## Calculated elastic constant C33, mean nearest-neighbour distance, elastic constant C11 and bulk modulus of crystals of space group R-3m that contain nitrogen

We look at the elastic constant C33, mean nearest-neighbour distance, elastic constant C11 and bulk modulus of 11 crystals of space group R-3m that contain nitrogen. The numbers are calculated, not measured. The method is SevenNet-0, and the program is SevenNet 0.13.0.

```
crystal    C33 (GPa)  mean nearest-neighbour distance (Å)  C11 (GPa)  bulk modulus (GPa)
Y3AlN4         298.6                                 2.34      261.6                 173
Sc3InN4        300.1                                 2.26      313.8                 177
Zr3Nb2N5       363.3                                 2.26      390.6                 287
Sc3GaN4        371.0                                 2.21      353.4                 212
Sc3AlN4        397.0                                 2.19      368.4                 221
Zr2Ti2VN5      327.8                                 2.19      334.9                 224
Hf3V2N5        363.8                                 2.17      346.7                 257
TaVCN          303.2                                 2.14      320.4                 242
TiMoN2         542.7                                 2.09      547.5                 433
Ge3Sn3N8       338.0                                 2.06      299.0                 172
Zr3Si3N8       435.7                                 1.97      318.6                 238
```

Crystals with a higher bulk modulus mostly have a higher elastic constant C11 as well. This is a tendency, not a strict rule. Compare TaVCN with Sc3GaN4. The bulk modulus of TaVCN is higher, 242 GPa against 212 GPa. But the elastic constant C11 of TaVCN is lower, 320.4 GPa against 353.4 GPa. Likewise, compare Hf3V2N5 with Sc3AlN4. The bulk modulus of Hf3V2N5 is 257 GPa, and that of Sc3AlN4 is 221 GPa. The higher bulk modulus belongs to Hf3V2N5. The elastic constant C11 of Hf3V2N5 is nevertheless lower, with 346.7 GPa against 368.4 GPa. In Sc3AlN4 221 GPa, Sc3GaN4 212 GPa, Sc3InN4 177 GPa, one element moves down its group. At each step the bulk modulus decreases. TiMoN2 has the highest bulk modulus here, 433 GPa. Ge3Sn3N8 has the lowest, 172 GPa.